# Density of states near the Fermi level and work function in films with (110) faces, calculated values

rev-vdW-DF2 calculations in CP2K supply the density of states near the Fermi level and work function for the 15 films with (110) faces of this table. Before these calculations, the structures had been relaxed with PBEsol.

```
crystal          crystal structure                     film  DOS within 0.2 eV of the Fermi level (states/eV per atom)  work function (eV)
CuAu3(110)                  P4/mmm                    6.1 Å                                                      0.362               5.365
Ti2FeRu(110)                     –   8 Å, Ru at the surface                                                      0.738               4.979
ZnPdRuPb(110)                 P4mm                   11.4 Å                                                      0.587               4.566
CoNiRuGe6(110)                Imm2                    9.8 Å                                                      0.607               4.529
Ti2FeCo(110)                     –   8 Å, Co at the surface                                                      0.526               4.527
Ti2ZnPd(110)                P4/mmm                    6.8 Å                                                      1.599               4.518
TiNbSi2Ge2(110)               F222                    8.5 Å                                                      0.592               4.354
Ga4Pt(110)                    Ccce                   10.1 Å                                                      0.352               4.299
LiGa2Ir(110)                     –   8 Å, Li at the surface                                                      0.404               4.229
Hf3TaAl4(110)                    –  12 Å, Ta at the surface                                                      0.689               4.147
Zr4TaC5(110)                I4/mmm                    9.2 Å                                                      0.200               4.062
LiCdAg2(110)                     –   9 Å, Cd at the surface                                                      0.386               3.944
YRh(110)                 CsCl type                   19.1 Å                                                      0.617               3.842
Hf4NbC5(110)                I4/mmm                    4.6 Å                                                      0.241               3.480
Ti(110)                        fcc                    5.7 Å                                                      1.785               3.413
```

Sorting the table by work function leaves the density of states near the Fermi level without a clear pattern. A mean density of states near the Fermi level of 1.048 states/eV per atom holds for the 5 crystals that contain titanium, and one of 0.445 states/eV per atom for the others. For ZnPdRuPb(110) and Ti2ZnPd(110), the work function is close, at 4.566 eV and 4.518 eV. The density of states near the Fermi level, at 0.587 states/eV per atom and 1.599 states/eV per atom, is not.